Elastic constant C11 and static permittivity for a set of crystals of space group I4/mmm

Using VASP at the PBEsol level, we obtained the elastic constant C11 and static permittivity of 11 crystals of space group I4/mmm, as listed below.

```
crystal,C11 (GPa),static relative permittivity
Li2GeN2,63.7,6
Na6SeS2,50.8,7
K2MgH4,52.3,8
SrCa2F6,129.8,8
Li2PdH4,92.3,9
Mg4ZnO5,328.3,12
Ag3BrCl2,64.8,14
Zr2N2O,189.8,15
BaO2,138.9,16
Sr2SiO4,231.3,16
Y2SeO2,205.7,32
```

Of all entries, Y2SeO2 has the highest static permittivity (32) and Li2GeN2 the lowest (6). With few exceptions, the elastic constant C11 is higher where the static permittivity is higher. One departure from this trend involves BaO2 and Mg4ZnO5: although the static permittivity of BaO2 is higher (16 versus 12), its elastic constant C11, 138.9 GPa, is lower than that of Mg4ZnO5, 328.3 GPa. Nor does the tendency hold for Ag3BrCl2 and SrCa2F6. Here the static permittivity of Ag3BrCl2, 14, is higher than the 8 of SrCa2F6, but the corresponding elastic constant C11 values are 64.8 GPa and 129.8 GPa, so the elastic constant C11 of Ag3BrCl2 is lower. Of the crystals in the table, 5 contain oxygen. Their mean static permittivity is 18, whereas that of the others is 9.